Point defects in crystals that contain cadmium: distance to the site's neighbours and change in volume per atom

The distance to the site's neighbours and change in volume per atom of 8 point defects in crystals that contain cadmium were calculated with PET-MAD-S 1.6, using UPET, and are given in the table.

| crystal | crystal structure | defect | mean distance to neighbours (Å) | change in volume (%) |
|---|---|---|---|---|
| Zn3CdTe2SeS | Cm | Br-doped, cell of 32 atoms | 2.832 | 2.38 |
| MgZn2CdS4 | P3m1 | Al-doped, cell of 32 atoms | 2.293 | −1.45 |
| ZnCdTeSe | Cm | 8.33% Al | 2.583 | 0.42 |
| ZrCdCu2 | Heusler | Pd-doped, cell of 32 atoms | 2.797 | 0.76 |
| Cd4Te3Se | R3m | Sb-doped, cell of 32 atoms | 2.742 | 1.14 |
| CdSiP2 | I-42d | 10% B | 2.020 | −2.06 |
| Cd2SnSe2S | P3m1 | 12.5% Ga | 2.750 | −0.69 |
| Cd2TeSe | R3m | Au-doped, cell of 28 atoms | 2.683 | −1.03 |

The change in volume per atom of Br-doped Zn3CdTe2SeS, 2.38 %, is the largest in the table. That of CdSiP2 with 10% B, −2.06 %, is the smallest. A larger change in volume per atom generally goes with a larger distance to the site's neighbours here, though not in every case. One exception: the change in volume per atom of ZnCdTeSe with 8.33% Al is larger than that of Cd2SnSe2S with 12.5% Ga, 0.42 % against −0.69 %, yet its distance to the site's neighbours, 2.583 Å, is smaller than 2.750 Å. Change in volume per atom averages 0.73 % over the 4 crystals that contain tellurium and −0.86 % over the remaining ones.